For 10 crystals with the half-Heusler structure that contain silicon, the elastic constant C12, lattice parameter a, formation energy and elastic constant C11 were calculated with PET-OMat-S, using UPET. The results are given in the table below.

```
crystal  C12 (GPa)  a (Å)  formation energy (eV/atom)  C11 (GPa)
NiIrSi         221   5.56                        0.03        215
PtMoSi         179   5.93                        0.07        154
TaIrSi         166   5.95                       -0.71        285
VWSi           151   5.92                        0.59        123
PdMoSi         149   5.91                        0.30        111
NiMoSi         147   5.59                        0.03        189
VIrSi          143   5.75                       -0.60        244
HfMoSi         108   6.17                        0.38        126
GaAgSi          56   6.11                        0.18         71
KAlSi            6   6.76                        0.39         86
```

The formation energy is highest for VWSi, at 0.59 eV/atom, and lowest for TaIrSi, at -0.71 eV/atom. The table shows a tendency for the elastic constant C11 to be lower in crystals whose formation energy is higher. An exception is found in VWSi and GaAgSi: although the formation energy of VWSi is higher (0.59 eV/atom against 0.18 eV/atom), its elastic constant C11 is higher than that of GaAgSi (123 GPa against 71 GPa). The series NiMoSi 0.03 eV/atom, PdMoSi 0.30 eV/atom, PtMoSi 0.07 eV/atom exchanges one element for the next member of its group, but the formation energy does not change monotonically along it.